Ionisation energy, electron affinity and band gap calculated for films with (11-20) faces

VASP calculations at the PBE+D3(BJ) level were carried out for 9 films with (11-20) faces, and the resulting ionisation energy, electron affinity and band gap are tabulated below. All crystal structures had first been relaxed with r2SCAN before the values were calculated.

```
crystal           crystal structure   film  ionisation energy (eV)  electron affinity (eV)  band gap (eV)
Al4Sb3As(11-20)                 R3m  6.4 Å                   5.031                     4.9            0.2
Al5SbAs3P(11-20)                R3m  6.1 Å                   5.134                     5.0            0.2
InN(11-20)                 wurtzite  5.4 Å                   5.140                     4.8            0.4
GaInAs2(11-20)                  R3m  6.2 Å                   4.970                     4.6            0.4
Hg3TeS2(11-20)                 P3m1  8.8 Å                   5.272                     4.5            0.8
In5Sb2P3(11-20)                 R3m  8.7 Å                   4.895                     3.9            1.0
AlInSbP(11-20)                  R3m  8.6 Å                   5.062                     3.9            1.1
AlGaInAs3(11-20)               P3m1  4.1 Å                   5.345                     3.6            1.8
GaAs(11-20)                wurtzite  4.1 Å                   5.494                     3.7            1.8
```

The band gap is mostly smaller where the electron affinity is larger. Of all entries, the electron affinity is largest for Al5SbAs3P(11-20) (5.0 eV) and smallest for AlGaInAs3(11-20) (3.6 eV).